**Calculated mean nearest-neighbour distance and band gap of single layers that contain tellurium**

The table below lists the mean nearest-neighbour distance and band gap of 8 single layers that contain tellurium, as calculated with RPBE in VASP 6.6.1.

```
crystal	mean nearest-neighbour distance (Å)	band gap (eV)
ReTe2	2.72	0.0
SnTeSe	2.92	0.0
NbTeS	2.61	0.0
Nb2TeS3	2.55	0.0
BiSb3Te6	3.06	0.7
MoTeS	2.54	0.9
WTe2	2.75	1.0
WTeSe	2.63	1.3
```

The values of the band gap and of the mean nearest-neighbour distance show no evident relation to each other in this table.